### Fermi velocity and density of states near the Fermi level, crystals that contain niobium

Listed below are 10 crystals that contain niobium. Their Fermi velocity and density of states near the Fermi level were calculated in FLEUR with PBE. Structures were relaxed beforehand with PBEsol. Unlike the other columns, mean atomic mass follows directly from the formula.

| crystal | structure | mean Fermi velocity (×10⁵ m/s) | DOS within 0.2 eV of the Fermi level (states/eV per atom) | mean atomic mass (u) |
|---|---|---|---|---|
| TaNb | CsCl type | 5.43 | 1.4 | 136.9 |
| NbAs | rock salt | 5.41 | 0.9 | 83.9 |
| NbP | rock salt | 6.90 | 0.7 | 61.9 |
| NbAl2Ir | I-4m2 | 3.27 | 0.6 | 84.8 |
| TaNbW2 | P4mm | 7.22 | 0.6 | 160.4 |
| NbAl2Ru | I-4m2 | 3.74 | 0.5 | 62.0 |
| NbPb2B | R3m | 4.76 | 0.5 | 129.5 |
| NbC | zinc blende | 5.42 | 0.5 | 52.5 |
| NbWC2 | R-3m | 7.08 | 0.4 | 75.2 |
| NbB | Cmcm | 5.91 | 0.2 | 51.9 |

Between Fermi velocity and density of states near the Fermi level there is no clear trend in these data. The Fermi velocity of TaNb (5.43 ×10⁵ m/s) is close to that of NbC (5.42 ×10⁵ m/s), while their density of states near the Fermi level differs clearly, 1.4 states/eV per atom against 0.5 states/eV per atom.